Films that contain tellurium: electron affinity, band gap and ionisation energy

The electron affinity, band gap and ionisation energy given here for 7 films that contain tellurium came from PBEsol calculations run in VASP. The crystal structures had been relaxed with LDA before these calculations.

```
crystal	crystal structure	film	electron affinity (eV)	band gap (eV)	ionisation energy (eV)
Hg2TeSe(11-20)	P3m1	4.4 Å	3.678	1.536	5.2
GeTe(100)	–	12 Å, Ge at the surface	3.795	0.353	4.1
Cd2TeSe(11-20)	P3m1	8.8 Å	3.939	1.604	5.5
Bi3SbTe4S2(010)	Cm	8.5 Å	4.216	0.406	4.6
Cd3TeSe2(10-10)	–	11 Å, Te at the surface	4.238	0.772	5.0
ScIn3Te4(100)	I-42m	12.4 Å	4.589	0.391	5.0
AlAgTe2(110)	I-42d	6.6 Å	4.809	0.602	5.4
```

In most pairs of crystals, the one with the larger band gap also had the higher ionisation energy. Hg2TeSe(11-20) and AlAgTe2(110) did not fit this. The band gap of Hg2TeSe(11-20) was larger (1.536 eV against 0.602 eV), but its ionisation energy, 5.2 eV, was lower than the 5.4 eV of AlAgTe2(110). The band gap ranged from 0.353 eV for GeTe(100) to 1.604 eV for Cd2TeSe(11-20).